Below are distance to the site's neighbours and change in volume per atom of 11 point defects in crystals that contain titanium. All values come from GFN1-xTB calculations run in tblite 0.8.0.

| crystal | crystal structure | defect | mean distance to neighbours (Å) | change in volume (%) |
|---|---|---|---|---|
| TiO2 | P4_2/mnm | Ga-doped, +1.2% biaxial strain in the (001) plane, cell of 24 atoms | 2.01 | 0.609 |
| HfTi4N5 | C2/m | C-doped, cell of 30 atoms | 2.11 | 0.898 |
| Ti6CN5 | C2/m | B-doped, cell of 24 atoms | 2.14 | 1.657 |
| Ti7CN6 | R-3m | 16.7% O | 2.17 | 1.433 |
| Ti4C3N | Pm-3m | O-doped, cell of 32 atoms | 2.18 | 0.352 |
| TiC | rock salt | Zr-doped, cell of 32 atoms | 2.24 | 0.923 |
| TiN | rock salt | 6.25% Pd | 2.33 | -0.559 |
| Ti5C2N3 | C2/m | P-doped, cell of 30 atoms | 2.34 | 3.791 |
| TiO | P-62m | 5.56% Pb | 2.44 | 2.551 |
| Ti2SeS | Imm2 | 25% Te | 2.90 | 5.689 |
| Ti | hcp | 2.78% Mg | 2.93 | -1.038 |

The change in volume per atom is largest for Ti2SeS with 25% Te and smallest for Ti with 2.78% Mg, at 5.689 % and -1.038 %. No clear link between the distance to the site's neighbours and the change in volume per atom is visible here. The distance to the site's neighbours of TiN with 6.25% Pd is 2.33 Å, that of P-doped Ti5C2N3 is 2.34 Å, nearly the same. The change in volume per atom is -0.559 % for TiN with 6.25% Pd but 3.791 % for P-doped Ti5C2N3.